# Crystals that contain phosphorus: band gaps

The following table collects calculated band gaps for 14 crystals that contain phosphorus. We obtain them with r2SCAN in VASP. The crystal structures come from an earlier relaxation with PBEsol. The formula alone fixes the mean atomic mass, so this column does not depend on the calculations.

```
crystal      structure  mean atomic mass (u)  band gap (eV)
Ga4SbP3           Amm2                 61.70           0.43
AlB2AsP2          Imm2                 30.91           0.43
In4As2PN         P-42m                 81.76           0.00
Cd3SbP            Pmm2                 97.99           0.00
LiZnPSe4           I-4                 59.88           1.92
In6As4PN          Pmm2                 86.13           0.00
Ga2In3As2P3       Imm2                 72.67           0.80
Zr2P2S        P6_3/mmc                 55.29           0.00
Ga3SbP2           Imm2                 65.48           1.01
Al6SbAsP4           Cm                 40.21           1.41
Al3As2P             Cm                 43.63           1.77
Ga4SbP3          P-43m                 61.70           0.72
TaReMoP3          Amm2                 92.67           0.00
SiP2O7          P6_3/m                 20.20           6.82
```

In most cases, a crystal with a higher mean atomic mass shows a smaller band gap. The tendency does not hold for Ga2In3As2P3 and Zr2P2S. Although Ga2In3As2P3 has a higher mean atomic mass (72.67 u against 55.29 u), its band gap is larger than that of Zr2P2S (0.80 eV against 0.00 eV).